A comparison of band gaps across crystals that contain arsenic

For 8 crystals that contain arsenic, the band gaps were calculated with PBE using Quantum ESPRESSO, and the results are gathered in the following table. The calculations start from crystal structures that had already been relaxed with PBEsol. Unlike the other columns, the mean atomic mass is not calculated but simply follows from the formula of each crystal. Measured band gaps are, as a rule, larger than those calculated with PBE.

```
crystal	band gap (eV)	mean atomic mass (u)
Li3AsO4 (Pmn2_1)	4.4	20.0
AlAs (wurtzite)	1.7	51.0
Ga5As3P2 (Imm2)	1.0	63.5
Ga2InAsP2 (I-4m2)	0.8	65.2
GaIn2As2P (Cm)	0.2	80.0
InBAs2 (P3m1)	0.0	68.9
AlInAsN (P3m1)	0.0	57.7
SrFe2As2 (I4/mmm)	0.0	69.8
```

As a rough tendency, rather than a strict rule, the mean atomic mass is lower for those crystals whose band gap is larger. Ga2InAsP2 runs against this tendency: its band gap of 0.8 eV is larger than that of AlInAsN (0.0 eV), yet its mean atomic mass, 65.2 u, is higher than the 57.7 u found for AlInAsN.

The comparison of GaIn2As2P with InBAs2 gives a further exception. Here the larger band gap belongs to GaIn2As2P (0.2 eV, against 0.0 eV for InBAs2), while the mean atomic mass of GaIn2As2P, at 80.0 u, is higher than the 68.9 u found for InBAs2. The mean band gap is 0.2 eV among the 4 crystals that contain indium and 1.8 eV among those that do not.